Table of longitudinal speed of sound, elastic constant C12 and density for 13 crystals that contain nitrogen. The calculations were done in SevenNet 0.13.0 with SevenNet-0.

| crystal | structure | longitudinal speed of sound (km/s) | C12 (GPa) | density (g/cm³) |
|---|---|---|---|---|
| CrWMo2N4 | P-3m1 | 6.47 | 293 | 10.2 |
| V6CN2 | P-31m | 8.08 | 252 | 6.0 |
| ZrNb3N4 | P-6m2 | 7.42 | 249 | 7.9 |
| WN | wurtzite | 5.03 | 226 | 13.8 |
| TaNbN | P3m1 | 5.59 | 190 | 11.6 |
| Zr4Hf2CN5 | P3m1 | 6.63 | 183 | 9.1 |
| Al2InB3N6 | P3m1 | 8.22 | 155 | 4.4 |
| Al2GaN3 | P3m1 | 8.81 | 130 | 4.2 |
| YAl2InN4 | P-42m | 6.86 | 121 | 4.7 |
| Sc3In2N5 | R-3m | 6.81 | 121 | 6.0 |
| Ge3Sn3N8 | R-3m | 6.43 | 116 | 6.8 |
| Sc3InN4 | P4/mmm | 7.91 | 109 | 5.4 |
| ScAl2N3 | I-4m2 | 9.20 | 79 | 3.3 |

WN comes out with the highest density, 13.8 g/cm³. The lowest density belongs to ScAl2N3, at 3.3 g/cm³. Density and longitudinal speed of sound tend to move in opposite directions here: where the density is higher, the longitudinal speed of sound is mostly lower. Not every pair follows it. For V6CN2 the density is 6.0 g/cm³ and for YAl2InN4 it is 4.7 g/cm³, but the longitudinal speed of sound of V6CN2 (8.08 km/s) is higher than that of YAl2InN4 (6.86 km/s). Mean density: 4.2 g/cm³ for the 4 crystals that contain aluminium, 8.5 g/cm³ for all others.